**Surface energy and electron affinity for a set of films with (10-10) faces**

This table summarizes calculated values of surface energy and electron affinity for 13 films with (10-10) faces. Each value comes from r2SCAN, as implemented in the unnamed code.

```
crystal               crystal structure    film  surface energy (J/m²)  electron affinity (eV)
InN(10-10)                     wurtzite  15.3 Å                  1.447                    4.94
ZnO(10-10)                     wurtzite  11.4 Å                  1.111                    4.58
MgTe(10-10)                   NiAs type  18.1 Å                  0.484                    4.30
Al3In3Sb2AsP3(10-10)               P31m  18.9 Å                  0.297                    3.95
InP(10-10)                     wurtzite   7.1 Å                  0.613                    3.87
Mg3Zn2CdO6(10-10)                  P31m  10.0 Å                  1.294                    3.81
GaP(10-10)                     wurtzite  16.6 Å                  0.787                    3.77
Al2S3(10-10)                       R-3c   5.2 Å                  0.284                    3.57
AlCuO2(10-10)                  P6_3/mmc   7.4 Å                  1.149                    3.10
ZrHfC2(10-10)                      R-3m   3.8 Å                  2.899                    3.10
Mg3N2(10-10)                   P6_3/mmc   9.0 Å                  1.418                    2.76
HfSiO4(10-10)                    P6_3mc   5.1 Å                  0.474                    2.70
Li2HCl(10-10)                      R-3m   5.8 Å                  0.189                    1.31
```

There is no evident connection here between the surface energy and the electron affinity. Of all entries, ZrHfC2(10-10) shows the highest surface energy and Li2HCl(10-10) the lowest.